We ran PBEsol calculations in the unnamed code for 17 point defects in crystals that contain sodium. The table gives the resulting defect formation energy and maximum gap near the Fermi level for each of them.

```
crystal	crystal structure	defect	defect formation energy (eV)	max. gap near the Fermi level (eV)
Na4Mg4Sb3P	Cm	Sb-on-P antisite, cell of 48 atoms	0.049	0.51
NaCoO2	R-3m	O vacancy, cell of 27 atoms	3.593	0.75
NaCrS2	R-3m	Na vacancy, cell of 27 atoms	2.070	0.82
Na3SbSe4	I-43m	Se vacancy, cell of 31 atoms	0.434	0.82
NaTi2BiO6	R3	Bi-on-Ti antisite (6-fold site), cell of 40 atoms	7.637	1.19
NaV3O8	P2_1/m	O vacancy (site 1 of 8), cell of 47 atoms	3.869	1.22
Na2AlNiF7	Imma	Li interstitial, cell of 45 atoms	-0.690	1.30
Na2H6SeSO10	P1	S interstitial, cell of 41 atoms	0.337	2.82
NaLiTaNbO6	R3	Nb-on-Na antisite, cell of 40 atoms	2.971	2.98
Na7Al3O8	P-1	Na vacancy (site 7 of 7), cell of 35 atoms	3.390	3.05
Na2BrF	R-3m	Na interstitial, cell of 53 atoms	1.828	3.09
Na3VO4	I-42m	V-on-Na antisite (site 1 of 2), +2.4% biaxial strain in the (001) plane, cell of 32 atoms	2.454	3.16
NaMgBO3	C2/c	Mg-on-Na antisite, cell of 36 atoms	2.118	3.43
ThNa2F6	P-62m	O interstitial, cell of 28 atoms	2.417	3.54
Na3InP2O8	C2/m	Na vacancy (6-fold site), cell of 41 atoms	4.650	3.60
NaLaZr2O6	Imm2	La-on-Na antisite, cell of 40 atoms	-0.597	3.84
PaNa3F8	I4/mmm	F vacancy, cell of 23 atoms	4.597	4.94
```

If you sort the crystals by defect formation energy, the maximum gap near the Fermi level does not rise or fall in any clear pattern. The F vacancy in PaNa3F8 has the largest maximum gap near the Fermi level of all entries (4.94 eV), while the Sb-on-P antisite in Na4Mg4Sb3P has the smallest (0.51 eV).